Calculations with PET-OMat-S in UPET gave the mean nearest-neighbour distance, bulk modulus and formation energy listed here. The table holds 11 crystals of space group P3m1. These results say nothing about whether each crystal can be made. Some of them exist only on paper.

| crystal | mean nearest-neighbour distance (Å) | bulk modulus (GPa) | formation energy (eV/atom) |
|---|---|---|---|
| Zr2NbCN2 | 2.26 | 244.19 | -1.35 |
| Ti4WCN4 | 2.14 | 266.01 | -1.06 |
| Ta3VN2 | 2.13 | 246.97 | -0.85 |
| HfMoN | 2.17 | 216.73 | -0.83 |
| HfNbWC3 | 2.23 | 286.06 | -0.48 |
| NbW2C2N | 2.20 | 351.79 | -0.44 |
| Al2GaAs3 | 2.48 | 64.13 | -0.43 |
| CuAuSn2 | 2.69 | 71.75 | -0.13 |
| AlIn7Sb5P3 | 2.68 | 42.65 | -0.11 |
| InCuAuBi | 2.72 | 69.76 | -0.05 |
| SiGe2 | 2.43 | 66.74 | 0.02 |

The highest formation energy in the table belongs to SiGe2. The lowest belongs to Zr2NbCN2. There is a tendency here. A larger mean nearest-neighbour distance mostly means a higher formation energy.

Compare Zr2NbCN2 with HfMoN. Zr2NbCN2 has the larger mean nearest-neighbour distance: 2.26 Å against 2.17 Å. Its formation energy is lower, though: -1.35 eV/atom against -0.83 eV/atom. 5 crystals here contain nitrogen. Their mean formation energy is -0.91 eV/atom. For the others, it is -0.20 eV/atom.